**On the distance to the site's neighbours and change in volume per atom of cobalt-doped crystals**

This table collects calculated values of distance to the site's neighbours and change in volume per atom for 15 cobalt-doped crystals. The calculations used PBEsol as implemented in VASP.

| crystal | crystal structure | defect | mean distance to neighbours (Å) | change in volume (%) |
|---|---|---|---|---|
| ZnCdO2 | P3m1 | Co-doped, cell of 36 atoms | 1.95 | −0.2 |
| TiNiSi4 | P4/mmm | Co-doped, cell of 24 atoms | 2.31 | −0.1 |
| LuNiSb | half-Heusler | Co-doped, cell of 24 atoms | 2.66 | 0.0 |
| Rb3Au3Sb2 | R-3m | Co-doped, cell of 32 atoms | 2.51 | −0.5 |
| CuSe2 | Pa-3 | Co-doped, cell of 24 atoms | 2.38 | −1.9 |
| Fe3O4 | Fd-3m | Co-doped, cell of 28 atoms | 1.85 | −0.8 |
| InAlN2 | P3m1 | Co-doped, cell of 36 atoms | 2.00 | 0.2 |
| Pd | fcc | Co-doped, cell of 27 atoms | 2.70 | −0.7 |
| LiAlO2 | P3m1 | Co-doped, cell of 36 atoms | 1.93 | 1.2 |
| AlCuTeS | I2_12_12_1 | Co-doped, cell of 32 atoms | 2.35 | −1.4 |
| Al5Ni2 | P6_3/mmc | Co-doped, cell of 28 atoms | 2.43 | −0.3 |
| Ru | fcc | Co-doped, cell of 27 atoms | 2.65 | −0.8 |
| Si7Sn | I-42m | Co-doped, cell of 32 atoms | 2.21 | −1.4 |
| BaHfAl6Ni4 | P6/mmm | Co-doped, cell of 36 atoms | 2.53 | −0.2 |
| BiFeO3 | R3c | Co-doped, cell of 30 atoms | 2.02 | −0.9 |

The change in volume per atom does not follow the distance to the site's neighbours in any evident way. For the 4 crystals that contain oxygen, the mean distance to the site's neighbours is 1.94 Å. It is 2.43 Å for all other crystals. Among these crystals, Co-doped Pd reaches the largest distance to the site's neighbours. The crystal with the smallest distance to the site's neighbours is Co-doped Fe3O4. Co-doped ZnCdO2 and Co-doped LiAlO2 have nearly the same distance to the site's neighbours, 1.95 Å and 1.93 Å. Their changes in volume per atom differ clearly, at −0.2 % and 1.2 %.